Volume per atom, lattice parameter c and net spin moment per atom in crystals of space group C2/m that contain carbon

For 9 crystals of space group C2/m that contain carbon, the volume per atom, lattice parameter c and net spin moment per atom given below were calculated with PBE+U, using VASP. Calculations of this kind do not establish whether all of these crystals can be synthesized, and some of them exist only hypothetically.

| crystal | volume per atom (Å³) | c (Å) | net moment per atom (μB) |
|---|---|---|---|
| Gd4Ni2PtC5 | 15.88 | 9.338 | 2.4 |
| Eu2Y6Ir5C12 | 15.55 | 7.411 | 0.6 |
| Gd4Ni3C5 | 15.25 | 9.348 | 2.4 |
| Gd2Y6Rh5C12 | 14.91 | 7.436 | 0.0 |
| Gd2Fe17C | 13.18 | 6.432 | 1.2 |
| Gd2Zn3Fe14C2 | 12.87 | 6.497 | 0.6 |
| BaCoC2O6 | 12.68 | 6.424 | 0.0 |
| BaNiC2O6 | 12.46 | 6.343 | 0.0 |
| Gd2Fe5B2C2 | 11.97 | 6.981 | 0.6 |

The largest and smallest values of the lattice parameter c are those of Gd4Ni3C5 (9.348 Å) and BaNiC2O6 (6.343 Å). The table shows a tendency for the volume per atom to rise with the lattice parameter c.

Contrary to this tendency, the volume per atom of Gd2Fe5B2C2 (11.97 Å³) is smaller than that of Gd2Fe17C (13.18 Å³), even though the lattice parameter c of Gd2Fe5B2C2 (6.981 Å) is larger than that of Gd2Fe17C (6.432 Å). For the 3 crystals that contain nickel, the lattice parameter c averages 8.343 Å. The remaining crystals average 6.864 Å.